For 9 crystals that contain tungsten, the net spin moments per atom were calculated in VASP with r2SCAN, and the table collects the results. The structures had been relaxed beforehand with PBEsol. The mean atomic mass followed directly from the chemical formula.

```
crystal,mean atomic mass (u),net moment per atom (μB)
FeWO4 (P2/c),50.6,0.667
Sr2CuWO6 (Fm-3m),51.9,0.100
W2MoSnO8 (Immm),59.2,0.178
VAl2Fe4W (P4/mmm),64.0,0.105
FeWN2 (P6_3/mmc),66.9,0.000
MnCo4W3P4 (Pm),80.5,0.378
Co5IrW2 (Amm2),106.8,0.389
FeW (Cmmm),119.8,0.000
CrPt2W5 (P-4m2),170.2,0.275
```

The values showed no evident connection between net spin moment per atom and mean atomic mass.